**Elastic constant C12, Poisson's ratio and lattice parameter a of crystals of the Cu3Au type from calculation**

For 13 crystals of the Cu3Au type, the elastic constant C12, Poisson's ratio and lattice parameter a listed here were calculated with PBEsol, using CP2K 2026.2.

```
crystal,C12 (GPa),Poisson's ratio,a (Å)
TaPt3,238,0.364,3.952
NbPt3,230,0.348,3.954
TiPt3,213,0.296,3.902
AlNi3,168,0.296,3.528
AlPd3,167,0.345,3.861
TiNi3,165,0.284,3.556
TiPd3,164,0.290,3.877
Cd3Mo,98,0.312,4.201
TaCd3,92,0.300,4.249
NbCd3,85,0.290,4.260
TiAl3,68,0.228,3.965
InCd3,40,0.448,4.473
CaIn3,31,0.275,4.658
```

Crystals with a larger lattice parameter a mostly have a lower elastic constant C12. For TaPt3, the lattice parameter a of 3.952 Å exceeds the 3.556 Å of TiNi3, yet its elastic constant C12 is higher, 238 GPa against 165 GPa, contrary to the trend.

The 4 crystals that contain cadmium have a mean lattice parameter a of 4.296 Å, the others one of 3.917 Å. In the series TiNi3 3.556 Å, TiPd3 3.877 Å, TiPt3 3.902 Å, the lattice parameter a increases steadily from one member to the next. For TaPt3 and TiAl3, the lattice parameter a is close (3.952 Å and 3.965 Å), whereas the elastic constant C12 is not (238 GPa and 68 GPa).